Below are electron affinity, ionisation energy and band gap for 9 films with (010) faces. Every value comes from HSE06 calculations done in Quantum ESPRESSO. The geometries used here come from an earlier relaxation with r2SCAN.

| crystal | crystal structure | film | electron affinity (eV) | ionisation energy (eV) | band gap (eV) |
|---|---|---|---|---|---|
| CaC2(010) | C2/c | 8.2 Å | 2.778 | 6.21 | 3.433 |
| Sr3P4(010) | Fdd2 | 12.9 Å | 2.020 | 3.60 | 1.577 |
| Sr2PdO3(010) | Immm | 7.9 Å | 2.661 | 4.19 | 1.533 |
| TiSiO4(010) | Cmmm | 12.6 Å | 6.149 | 8.77 | 2.625 |
| CsCN(010) | Amm2 | 8.6 Å | 0.726 | 6.73 | 6.004 |
| NaHS(010) | P2_1/m | 9.0 Å | 1.933 | 6.14 | 4.210 |
| YScO3(010) | P2_1/m | 5.6 Å | 1.195 | 5.36 | 4.169 |
| TiO2(010) | Pbca | 4.6 Å | 4.242 | 9.25 | 5.005 |
| La3SiI5(010) | P-1 | 8.7 Å | 3.222 | 4.22 | 0.998 |

Sorting by ionisation energy roughly sorts by band gap as well, with a higher ionisation energy usually meaning a larger band gap. An exception is TiSiO4(010) against NaHS(010). Its ionisation energy is higher (8.77 eV against 6.14 eV), yet its band gap is smaller (2.625 eV against 4.210 eV). A further pair goes against the trend as well. Compared with Sr3P4(010), La3SiI5(010) has the higher ionisation energy, 4.22 eV against 3.60 eV, but its band gap, at 0.998 eV, is smaller than the 1.577 eV of Sr3P4(010).